## Films with (010) faces: mean nearest-neighbour distance and surface energy

None of the numbers in this table were measured. They are the mean nearest-neighbour distance and surface energy of 16 films with (010) faces, computed with PET-OMat-S in UPET.

| crystal | crystal structure | film | mean nearest-neighbour distance (Å) | surface energy (J/m²) |
|---|---|---|---|---|
| Zn2BeTeS2(010) | Imm2 | 7.8 Å | 2.282 | 0.4 |
| MgZn2CdS4(010) | Cm | 9.8 Å | 2.362 | 0.4 |
| Al3Ga2Sb5(010) | Cm | 8.8 Å | 2.683 | 0.5 |
| Ga4SbAs2P(010) | Cm | 6.2 Å | 2.454 | 0.5 |
| Al4GaAs5(010) | Cm | 4.0 Å | 2.420 | 0.6 |
| AlGa2As2P(010) | Imm2 | 6.0 Å | 2.418 | 0.6 |
| CuPdSn2(010) | Pnnm | 10.6 Å | 2.654 | 0.7 |
| CeSi(010) | Pnma | 5.8 Å | 2.733 | 0.8 |
| YNbO4(010) | C2/c | 10.9 Å | 1.956 | 1.0 |
| LuZr(010) | Cm | 4.9 Å | 3.063 | 1.2 |
| HfTaNbC3(010) | Imm2 | 4.5 Å | 2.156 | 1.6 |
| VWSi2Ge2(010) | Cmmm | 16.1 Å | 2.581 | 1.6 |
| TaNbP4(010) | Cm | 4.9 Å | 2.387 | 1.7 |
| Hf3TiN2(010) | Amm2 | 15.0 Å | 2.156 | 2.0 |
| ThWB4(010) | Cmmm | 14.4 Å | 2.050 | 2.0 |
| W3Si5Ge(010) | Fmm2 | 6.8 Å | 2.566 | 2.1 |

There is no evident pattern connecting the surface energy with the mean nearest-neighbour distance among these crystals. The 3 crystals that contain tungsten have a mean surface energy of 1.9 J/m², while the rest average 0.9 J/m².